# How films with (11-20) faces compare: minimum direct gap and ionisation energy

GPAW was used to compute the minimum direct gap and ionisation energy of 15 films with (11-20) faces with LDA. The table collects the results. These calculations start from structures that were already relaxed with PBEsol.

<table>
<tr><th>crystal</th><th>crystal structure</th><th>film</th><th>minimum direct gap (eV)</th><th>ionisation energy (eV)</th></tr>
<tr><td>Mg2BrCl3(11-20)</td><td>P-6m2</td><td>6.5 Å</td><td>2.6</td><td>6.713</td></tr>
<tr><td>Zn3SeS2(11-20)</td><td>P3m1</td><td>3.9 Å</td><td>2.6</td><td>6.186</td></tr>
<tr><td>ZnCdSe2(11-20)</td><td>P3m1</td><td>4.1 Å</td><td>2.5</td><td>6.160</td></tr>
<tr><td>NaInSe2(11-20)</td><td>R-3m</td><td>7.9 Å</td><td>1.7</td><td>5.638</td></tr>
<tr><td>Ga2AsP(11-20)</td><td>P3m1</td><td>5.9 Å</td><td>1.3</td><td>5.577</td></tr>
<tr><td>LiInTe2(11-20)</td><td>P3m1</td><td>9.0 Å</td><td>1.0</td><td>5.571</td></tr>
<tr><td>Al2GaAs2P(11-20)</td><td>P3m1</td><td>5.9 Å</td><td>0.4</td><td>5.556</td></tr>
<tr><td>GaInAsN(11-20)</td><td>P3m1</td><td>3.8 Å</td><td>2.0</td><td>5.476</td></tr>
<tr><td>GaIn2P3(11-20)</td><td>P3m1</td><td>8.1 Å</td><td>1.4</td><td>5.465</td></tr>
<tr><td>AlAuTe2(11-20)</td><td>P3m1</td><td>6.6 Å</td><td>0.5</td><td>5.193</td></tr>
<tr><td>AlGaAsN(11-20)</td><td>R3m</td><td>5.3 Å</td><td>0.5</td><td>5.053</td></tr>
<tr><td>AlInSbAs(11-20)</td><td>P3m1</td><td>10.8 Å</td><td>0.9</td><td>5.050</td></tr>
<tr><td>GeS(11-20)</td><td>R3m</td><td>11.3 Å</td><td>0.9</td><td>5.044</td></tr>
<tr><td>Al2TeC(11-20)</td><td>R3m</td><td>7.3 Å</td><td>0.9</td><td>4.900</td></tr>
<tr><td>GaN(11-20)</td><td>R-3m</td><td>9.4 Å</td><td>0.5</td><td>4.621</td></tr>
</table>

Mg2BrCl3(11-20) has the highest ionisation energy in the table, at 6.713 eV. GaN(11-20) has the lowest, at 4.621 eV. In most cases, the crystal with the larger minimum direct gap also has the higher ionisation energy. Not every crystal fits. AlInSbAs(11-20) has a larger minimum direct gap than Al2GaAs2P(11-20), 0.9 eV against 0.4 eV. Yet its ionisation energy is lower, 5.050 eV against 5.556 eV.